The table lists the minimum optical phonon frequency, band gap and maximum zone-centre phonon frequency without LO shift of 8 crystals of four elements, as calculated with LDA in SIESTA 5.4.2.

```json
[
  {"crystal": "ZnHgTeSe (R3m)", "min. optical phonon at Γ (cm⁻¹)": 29, "band gap (eV)": 0.00, "max. phonon at Γ, no LO shift (cm⁻¹)": 217.7},
  {"crystal": "AlGaBiP (Pmm2)", "min. optical phonon at Γ (cm⁻¹)": 56, "band gap (eV)": 0.00, "max. phonon at Γ, no LO shift (cm⁻¹)": 391.9},
  {"crystal": "LiAgSnN2 (P-4m2)", "min. optical phonon at Γ (cm⁻¹)": 42, "band gap (eV)": 0.00, "max. phonon at Γ, no LO shift (cm⁻¹)": 576.6},
  {"crystal": "Ca4SbPO (I4mm)", "min. optical phonon at Γ (cm⁻¹)": 98, "band gap (eV)": 1.01, "max. phonon at Γ, no LO shift (cm⁻¹)": 427.5},
  {"crystal": "KTiCuN2 (P-4m2)", "min. optical phonon at Γ (cm⁻¹)": 101, "band gap (eV)": 1.13, "max. phonon at Γ, no LO shift (cm⁻¹)": 559.8},
  {"crystal": "TaAlPb2O6 (P4/mmm)", "min. optical phonon at Γ (cm⁻¹)": 60, "band gap (eV)": 1.27, "max. phonon at Γ, no LO shift (cm⁻¹)": 763.6},
  {"crystal": "ScTaPb2O6 (P4/mmm)", "min. optical phonon at Γ (cm⁻¹)": -114, "band gap (eV)": 1.81, "max. phonon at Γ, no LO shift (cm⁻¹)": 790.5},
  {"crystal": "Sr2HfPbO6 (C2/m)", "min. optical phonon at Γ (cm⁻¹)": 50, "band gap (eV)": 2.07, "max. phonon at Γ, no LO shift (cm⁻¹)": 751.2}
]
```

- The band gap is mostly larger where the maximum zone-centre phonon frequency without LO shift is higher.
- An exception is formed by LiAgSnN2 and Ca4SbPO: the maximum zone-centre phonon frequency without LO shift of LiAgSnN2 (576.6 cm⁻¹) is higher than that of Ca4SbPO (427.5 cm⁻¹), yet its band gap (0.00 eV) is smaller than that of Ca4SbPO (1.01 eV).
- A mean band gap of 1.72 eV is found for the 3 crystals that contain lead, compared with 0.43 eV for the remainder.

Imaginary phonon frequencies are listed in the table as negative numbers. Where one appears, the structure is taken to be unstable in the form given.